## Work function and mean nearest-neighbour distance across films with (010) faces

Each row is one of 12 films with (010) faces, with its work function and mean nearest-neighbour distance as calculated with PBEsol in VASP.

| crystal | crystal structure | film | work function (eV) | mean nearest-neighbour distance (Å) |
|---|---|---|---|---|
| Sb2Te3(010) | Immm | 6.2 Å | 4.099 | 2.87 |
| Co5Ir(010) | Cmmm | 10.5 Å | 4.725 | 2.45 |
| Si3GeC2(010) | Cc | 5.0 Å | 5.104 | 1.94 |
| TaNbAs4(010) | Cm | 5.1 Å | 4.396 | 2.56 |
| PdPtTe4(010) | P2_1/c | 9.9 Å | 4.499 | 2.68 |
| PdPt4Si2Ge(010) | – | 12 Å, Pd at the surface | 4.881 | 2.38 |
| NiRuSiGe(010) | Pmn2_1 | 16.5 Å | 4.616 | 2.35 |
| CoNiSiGe(010) | P2_1/m | 8.1 Å | 4.653 | 2.25 |
| CoNiGe2(010) | Pmn2_1 | 15.8 Å | 4.742 | 2.33 |
| Ta2WMo3(010) | – | 14 Å, W at the surface | 4.701 | 2.71 |
| SrHfRu4Si4(010) | C2/m | 8.3 Å | 4.286 | 2.46 |
| TiNiS2(010) | Imm2 | 16.9 Å | 4.917 | 2.27 |

Most of the time, the crystal with the larger work function is the one with the smaller mean nearest-neighbour distance. One exception is PdPt4Si2Ge(010) against CoNiSiGe(010): PdPt4Si2Ge(010) has the larger work function (4.881 eV against 4.653 eV), yet its mean nearest-neighbour distance is larger, 2.38 Å against 2.25 Å. A further pair goes against the trend. Comparing Ta2WMo3(010) with SrHfRu4Si4(010), the work function is 4.701 eV against 4.286 eV, so Ta2WMo3(010) has the larger work function, while its mean nearest-neighbour distance comes out larger: 2.71 Å against 2.46 Å. The 5 crystals that contain germanium have a mean work function of 4.799 eV, and the rest a mean of 4.518 eV.